## Density of states near the Fermi level and Fermi velocity across crystals that contain silicon

We calculate the density of states near the Fermi level and Fermi velocity of 8 crystals that contain silicon with LDA in SIESTA 5.4.2 and collect the values in the table below. All structures were relaxed with r2SCAN before these calculations. Unlike the other columns, the mean atomic mass follows directly from the formula.

```
crystal,mean atomic mass (u),DOS within 0.2 eV of the Fermi level (states/eV per atom),mean Fermi velocity (×10⁵ m/s)
CoRuSi2 (P4/mmm),54.0,0.457,3.9
IrRuSiGe (P4mm),98.5,0.475,5.0
NbMoSiC (R3m),57.2,0.868,3.5
VSiC2 (R3m),25.8,0.549,2.5
Ni2Si (antifluorite),48.5,0.684,4.4
NiRuSi2 (P4/mmm),54.0,0.346,4.8
NiSi (Pmmn),43.4,0.280,5.9
NiPdSi2 (Pmm2),55.3,0.291,6.1
```

The density of states near the Fermi level peaks at 0.868 states/eV per atom for NbMoSiC and bottoms out at 0.280 states/eV per atom for NiSi. In most pairs of crystals, the one with the higher density of states near the Fermi level has the lower Fermi velocity.

Compare IrRuSiGe with CoRuSi2: IrRuSiGe has the higher density of states near the Fermi level (0.475 states/eV per atom versus 0.457 states/eV per atom) but the higher Fermi velocity (5.0 ×10⁵ m/s versus 3.9 ×10⁵ m/s). Averaged over the 4 crystals that contain nickel, the density of states near the Fermi level is 0.400 states/eV per atom. The remaining crystals average 0.587 states/eV per atom.